Calculations with PBE in CP2K 2026.2 gave the maximum atomic spin moment and maximum gap near the Fermi level of the 10 nitrogen vacancies in crystals that contain nitrogen in this table. All crystal structures had first been relaxed with PBEsol.

\begin{tabular}{lrrrr}
\hline
crystal & crystal structure & defect & max. spin moment of an atom (μB) & max. gap near the Fermi level (eV) \\
\hline
ZnCdC4S4N4 & I-4 & N vacancy, cell of 27 atoms & 0.7 & 1.6 \\
Si3Ge3N8 & C2 & N vacancy (site 3 of 4), cell of 27 atoms & 0.6 & 1.0 \\
Si5GeN8 & Pm & N vacancy (site 1 of 8), cell of 27 atoms & 0.6 & 1.4 \\
BN & Cmc2\_1 & N vacancy, −3\% biaxial strain in the (10-10) plane, cell of 31 atoms & 0.5 & 3.4 \\
Si2N2O & Cmc2\_1 & N vacancy, cell of 29 atoms & 0.4 & 1.7 \\
Si2GeN4 & P2\_1/m & N vacancy (site 1 of 4), cell of 27 atoms & 0.4 & 1.2 \\
SiGeN2O & P2\_1 & N vacancy (next to 1 Ge and 2 Si), cell of 29 atoms & 0.4 & 1.5 \\
Si3N4 & P31c & N vacancy (site 2 of 4), cell of 27 atoms & 0.3 & 2.3 \\
ScAl2GaN4 & Pm & N vacancy (next to 1 Al, 1 Ga and 2 Sc), +3\% biaxial strain in the (010) plane, cell of 31 atoms & 0.3 & 1.3 \\
Ge3N4 & I-43d & N vacancy, cell of 27 atoms & 0.2 & 0.8 \\
\hline
\end{tabular}

In this table, maximum gap near the Fermi level and maximum atomic spin moment show no clear relation. Split the table: 5 crystals contain germanium, with a mean maximum gap near the Fermi level of 1.2 eV. The others average 2.1 eV. At 3.4 eV, the maximum gap near the Fermi level of the N vacancy in BN is the largest. At 0.8 eV, that of the N vacancy in Ge3N4 is the smallest.